Listed are 12 crystals of space group P-4m2 and their volume per atom, maximum zone-centre phonon frequency without LO shift and minimum optical phonon frequency. The calculations used PET-OMat-S and were carried out in UPET 0.3.1.

| crystal | volume per atom (Å³) | max. phonon at Γ, no LO shift (cm⁻¹) | min. optical phonon at Γ (cm⁻¹) |
|---|---|---|---|
| AlBP2 | 16.0 | 670 | 201.5 |
| TiSi3C4 | 11.2 | 835 | 169.0 |
| Li12CrMoN8 | 9.6 | 882 | 161.7 |
| ZrNbO4 | 11.3 | 605 | 111.7 |
| AlFeCu3Pd3 | 13.5 | 280 | 91.9 |
| CuAsTe2 | 28.9 | 170 | 49.9 |
| In3AsP2 | 27.5 | 307 | 42.0 |
| Co2CuAuAs2 | 14.6 | 265 | −60.0 |
| TiV3Co8 | 11.7 | 394 | −70.1 |
| HfVS4 | 18.9 | 380 | −93.9 |
| Al2Co2CuIr | 15.6 | 394 | −115.9 |
| ZrV3O8 | 12.3 | 644 | −278.4 |

Crystals with a larger volume per atom tend to have a lower maximum zone-centre phonon frequency without LO shift. Compare AlBP2 with TiV3Co8. With 16.0 Å³ against 11.7 Å³, AlBP2 has the larger volume per atom. Its maximum zone-centre phonon frequency without LO shift, however, is higher, at 670 cm⁻¹ against 394 cm⁻¹. The mean volume per atom is 23.7 Å³ for the 3 crystals that contain arsenic and 13.3 Å³ for all others.

Negative values in the table are imaginary frequencies, written with a minus sign. Where one appears, the structure is not stable as given.